## Distance to the site's neighbours, change in volume per atom and maximum gap near the Fermi level of point defects in crystals that contain silicon

The values in the table are computed ones: the distance to the site's neighbours, change in volume per atom and maximum gap near the Fermi level of 12 point defects in crystals that contain silicon, from r2SCAN runs in the unnamed plane-wave code.

```
crystal	crystal structure	defect	mean distance to neighbours (Å)	change in volume (%)	max. gap near the Fermi level (eV)
SrSiO3	C2/c	B-doped, cell of 30 atoms	1.47	-1.58	4.0
HfSi2N4	Cc	4.17% O	1.73	0.27	2.2
Ni2SiO4	spinel	N-doped, cell of 28 atoms	1.76	-0.20	1.1
ZnSiO3	Imm2	8.33% N	1.81	1.06	1.6
HfSi4C5	I-4	N-doped, cell of 40 atoms	1.94	-0.58	2.0
In2Si2O7	C2/m	Ge-doped, cell of 44 atoms	1.96	3.91	1.5
SiN2	Pa-3	Rh-doped, cell of 48 atoms	2.00	1.81	3.6
Si3Ge2SnN8	Pm	Hf-doped, cell of 28 atoms	2.01	5.00	2.8
SiGe5N8	Pm	Sb-doped, cell of 28 atoms	2.04	2.71	1.6
SiC	P6_3mc	12.5% Sn	2.08	6.51	0.8
ZnCu2SiSe4	I-4	Al-doped, cell of 32 atoms	2.42	1.09	0.9
ZnAg2SiS4	Pc	Hg-doped, cell of 32 atoms	2.54	1.82	1.9
```

Hg-doped ZnAg2SiS4 has the largest distance to the site's neighbours in the table, at 2.54 Å, and B-doped SrSiO3 has the smallest distance to the site's neighbours, at 1.47 Å. There is a tendency in the table: a larger change in volume per atom mostly comes with a larger distance to the site's neighbours. Compare Ge-doped In2Si2O7 with Al-doped ZnCu2SiSe4. Although Ge-doped In2Si2O7 has a larger change in volume per atom (3.91 % versus 1.09 %), its distance to the site's neighbours is smaller (1.96 Å versus 2.42 Å). Another exception appears when Hf-doped Si3Ge2SnN8 is compared with Hg-doped ZnAg2SiS4. Although Hf-doped Si3Ge2SnN8 has the larger change in volume per atom of the two (5.00 % versus 1.82 %), its distance to the site's neighbours of 2.01 Å is smaller than the value of 2.54 Å found for Hg-doped ZnAg2SiS4.